## Minimum optical phonon frequency, Poisson's ratio, elastic constant C44 and transverse speed of sound across crystals of three elements

The table below lists 8 crystals of three elements with their minimum optical phonon frequency, Poisson's ratio, elastic constant C44 and transverse speed of sound, all of them calculated with PBEsol in VASP 6.6.1.

\begin{tabular}{lrrrr}
\hline
crystal & min. optical phonon at Γ (cm⁻¹) & Poisson's ratio & C44 (GPa) & transverse speed of sound (km/s) \\
\hline
TiAlAg (I4mm) & 133.7 & 0.2818 & 85.84 & 3.134 \\
LuNiSb (half-Heusler) & 161.4 & 0.2396 & 61.34 & 2.614 \\
Al3Sb2P (I-4m2) & 57.5 & 0.2779 & 40.63 & 2.935 \\
LiAgTe (half-Heusler) & 123.1 & 0.3445 & 20.97 & 1.642 \\
AlIn2Sb3 (P3m1) & 32.4 & 0.2867 & 20.37 & 2.091 \\
Cd4Te3Se (P-4m2) & 34.6 & 0.3520 & 20.21 & 1.581 \\
KTcO4 (I4\_1/a) & 63.7 & 0.2761 & 13.51 & 1.885 \\
AgIO4 (I4\_1/a) & 59.0 & 0.3996 & 9.52 & 1.438 \\
\hline
\end{tabular}

There is a tendency here: where the transverse speed of sound is higher, the elastic constant C44 is usually higher too. The tendency does not hold for every pair. Al3Sb2P has the higher transverse speed of sound (2.935 km/s against 2.614 km/s for LuNiSb), yet its elastic constant C44 of 40.63 GPa is lower than that of LuNiSb, at 61.34 GPa.